For 16 crystals that contain niobium, the formation energy and density were calculated with PBE using CP2K 2026.2. The results are tabulated below. Mean atomic masses were taken from the chemical formulas, not from the calculations.

<table>
<tr><th>crystal</th><th>structure</th><th>formation energy (eV/atom)</th><th>density (g/cm³)</th><th>mean atomic mass (u)</th></tr>
<tr><td>Ta2NbC3</td><td>P-3m1</td><td>−0.6802</td><td>12.219</td><td>81.8</td></tr>
<tr><td>TaNbMo2</td><td>Pmmm</td><td>−0.0902</td><td>11.418</td><td>116.4</td></tr>
<tr><td>HfTa2NbAl2Co6</td><td>P3m1</td><td>−0.3241</td><td>10.688</td><td>86.7</td></tr>
<tr><td>Ta2Nb4C3</td><td>Cm</td><td>−0.5781</td><td>10.034</td><td>85.5</td></tr>
<tr><td>Hf2TaNbSi4</td><td>Pmmm</td><td>−0.3742</td><td>9.256</td><td>92.9</td></tr>
<tr><td>TaNbP2</td><td>Cm</td><td>−1.0033</td><td>8.721</td><td>84.0</td></tr>
<tr><td>ZrNb3</td><td>P2/m</td><td>0.0600</td><td>8.015</td><td>92.5</td></tr>
<tr><td>Nb2Pb4O9</td><td>P-3m1</td><td>−1.7635</td><td>7.783</td><td>77.2</td></tr>
<tr><td>NbAg2BiO6</td><td>R-3</td><td>−1.1182</td><td>7.515</td><td>61.4</td></tr>
<tr><td>ZrHfNb2O8</td><td>P422</td><td>−2.8825</td><td>7.200</td><td>48.6</td></tr>
<tr><td>TaNbW2S8</td><td>Cmm2</td><td>−0.7200</td><td>6.277</td><td>74.8</td></tr>
<tr><td>LuNbSi2O8</td><td>I-4m2</td><td>−2.8268</td><td>5.614</td><td>37.7</td></tr>
<tr><td>Sr2ZrNbO6</td><td>P4/m</td><td>−3.0318</td><td>5.420</td><td>45.5</td></tr>
<tr><td>TaNbAl10</td><td>P312</td><td>−0.1843</td><td>4.611</td><td>45.3</td></tr>
<tr><td>LiNbBr3</td><td>P6_3/mmc</td><td>−0.8748</td><td>3.318</td><td>67.9</td></tr>
<tr><td>LiNbS3</td><td>R-3c</td><td>−0.9083</td><td>3.267</td><td>39.2</td></tr>
</table>

- The density was highest for Ta2NbC3, with 12.219 g/cm³, and lowest for LiNbS3, with 3.267 g/cm³.
- Where the density was higher, the mean atomic mass was usually higher too.
- Ta2NbC3 (density 12.219 g/cm³, mean atomic mass 81.8 u) and Hf2TaNbSi4 (density 9.256 g/cm³, mean atomic mass 92.9 u) did not fit: the crystal with the higher density had the lower mean atomic mass.
- Although its atoms were heavier on average, Hf2TaNbSi4 had the lower density of the two. This followed from its larger volume per atom (16.67 Å³ for Hf2TaNbSi4, 11.12 Å³ for Ta2NbC3), since density is mean atomic mass over volume per atom.
- Likewise, LuNbSi2O8 showed the higher density (5.614 g/cm³, compared with 3.318 g/cm³ for LiNbBr3), while its mean atomic mass was lower (37.7 u, compared with 67.9 u).
- The volume per atom was 33.99 Å³ for LiNbBr3 and 11.14 Å³ for LuNbSi2O8. Because density equals the mean atomic mass divided by the volume per atom, this difference made LiNbBr3 the less dense crystal despite its heavier atoms.
- The mean density was 9.153 g/cm³ for the 8 crystals that contain tantalum and 6.016 g/cm³ for all other entries.